Product of resistivity and mean free path and shear modulus for a set of crystals of three elements

The table lists the product of resistivity and mean free path and shear modulus of 13 crystals of three elements, calculated with PBEsol in the unnamed plane-wave code.

\begin{tabular}{lrrr}
\hline
crystal & structure & resistivity × mean free path (×10⁻¹⁶ Ω m²) & shear modulus (GPa) \\
\hline
TiNb2N3 & P-6m2 & 20.16 & 200.53 \\
TiNbN2 & Pmm2 & 10.76 & 186.90 \\
ZrSi2N3 & P-3m1 & 10.52 & 165.37 \\
NbAl2Ru3 & P4/mmm & 13.19 & 114.93 \\
Al2CuRu3 & P-3m1 & 7.72 & 107.23 \\
WSiGe & F222 & 18.33 & 102.26 \\
HfNiGe & P6\_3mc & 41.69 & 93.20 \\
NiAgRu2 & P4/mmm & 5.44 & 86.78 \\
TiCu4Ru & F-43m & 15.30 & 54.61 \\
NbMoSi & P3m1 & 8.24 & 45.28 \\
TiNb2Al & P4/mmm & 9.59 & 41.16 \\
La3ZrO & Pm-3m & 12.50 & 32.55 \\
La2CdCu & P4/mmm & 12.18 & 17.15 \\
\hline
\end{tabular}

Among these crystals, the product of resistivity and mean free path is largest for HfNiGe and smallest for NiAgRu2, at 41.69 ×10⁻¹⁶ Ω m² and 5.44 ×10⁻¹⁶ Ω m² respectively. No consistent pattern links the product of resistivity and mean free path to the shear modulus in these data.